## Crystals that contain aluminium: band gaps

In the table, 9 crystals that contain aluminium are given with their band gaps, which were obtained from B3PW91 calculations in PySCF. The calculations were done on structures that had previously been relaxed with PBEsol. No calculation is needed for the mean atomic mass, which is given by the formula.

| crystal | structure | band gap (eV) | mean atomic mass (u) |
|---|---|---|---|
| Al2InBi3 | P3m1 | 0.0 | 132.6 |
| InAlSb2 | P-4m2 | 1.6 | 96.3 |
| AlSb | zinc blende | 2.3 | 74.4 |
| AlInSbP | P-4m2 | 1.3 | 73.6 |
| Al2InAs3 | P3m1 | 2.0 | 65.6 |
| Al2SbP | P-4m2 | 1.7 | 51.7 |
| Al3AsP2 | P3m1 | 2.5 | 36.3 |
| AlP | wurtzite | 3.3 | 29.0 |
| AlB3P4 | P-43m | 2.3 | 22.9 |

For AlP, a band gap of 3.3 eV is calculated, which is the largest in the table. The smallest band gap is that of Al2InBi3, 0.0 eV. Crystals with a larger band gap tend to have a lower mean atomic mass.

This does not hold for every pair. AlSb has a larger band gap than Al2SbP (2.3 eV against 1.7 eV), but a higher mean atomic mass (74.4 u against 51.7 u). The mean band gap is 1.2 eV for the 4 crystals that contain indium and 2.4 eV for all others.